**Notes on crystals of two elements: Fermi velocity and density of states near the Fermi level**

The table below covers 13 crystals of two elements. Its columns give the Fermi velocity and density of states near the Fermi level. None of these values was measured. They come from PBE+SOC calculations in GPAW 26.7.0. The structures used here come from an earlier relaxation with PBEsol. No calculation is behind the mean atomic mass. You can read it off the formula.

| crystal | mean Fermi velocity (×10⁵ m/s) | mean atomic mass (u) | DOS within 0.2 eV of the Fermi level (states/eV per atom) |
|---|---|---|---|
| FeTe (NiAs type) | 2.597 | 91.72 | 1.2 |
| TiTa (P-3m1) | 2.823 | 114.41 | 1.4 |
| TiTa (CsCl type) | 3.708 | 114.41 | 1.9 |
| TiCu (P4/nmm) | 3.914 | 55.71 | 0.6 |
| Hf2Au (I4/mmm) | 4.737 | 184.65 | 0.4 |
| HfIr3 (Cu3Au type) | 4.792 | 188.79 | 0.7 |
| NbCu (R-3m) | 5.358 | 78.23 | 0.9 |
| TiSi2 (Immm) | 5.970 | 34.68 | 0.5 |
| PdTe2 (CdI2 type) | 6.233 | 120.54 | 0.5 |
| LaS (rock salt) | 7.194 | 85.48 | 0.5 |
| TaSi2 (I4/mmm) | 7.533 | 79.04 | 0.3 |
| AlAg (WC type) | 9.954 | 67.43 | 0.2 |
| HfN (rock salt) | 10.762 | 96.25 | 0.3 |

HfN has the highest Fermi velocity in the table, at 10.762 ×10⁵ m/s. FeTe has the lowest Fermi velocity, at 2.597 ×10⁵ m/s. Compare the density of states near the Fermi level with the Fermi velocity. On the whole, a higher density of states near the Fermi level comes with a lower Fermi velocity. TiTa (CsCl type) and FeTe break the pattern. TiTa (CsCl type) has the higher density of states near the Fermi level, at 1.9 states/eV per atom against 1.2 states/eV per atom. Its Fermi velocity, 3.708 ×10⁵ m/s, is higher than the 2.597 ×10⁵ m/s of FeTe. The 4 crystals that contain titanium have a mean Fermi velocity of 4.104 ×10⁵ m/s. For the others the mean is 6.573 ×10⁵ m/s.